Crystals that contain hafnium compared by band gap and effective electron mass

Here we collect 6 crystals that contain hafnium and list their band gap and effective electron mass. All values were calculated with r2SCAN, using VASP.

| crystal | band gap (eV) | electron mass (mₑ) |
|---|---|---|
| Zr3HfO8 (I4/mmm) | 3.92 | 0.9 |
| Hf3TiO8 (Cmmm) | 2.09 | 1.5 |
| HfTi2SnO8 (P2) | 3.50 | 1.4 |
| HfTi2SiC4 (P3m1) | 0.96 | 0.7 |
| Sr2CaHf3O9 (P4/mmm) | 4.30 | 0.5 |
| HfNb2O6 (P4_2/mnm) | 0.35 | 0.7 |

For this set of crystals, band gap and effective electron mass appear to be unrelated. If we sort the table by band gap, Sr2CaHf3O9 comes out on top with 4.30 eV and HfNb2O6 at the bottom with 0.35 eV.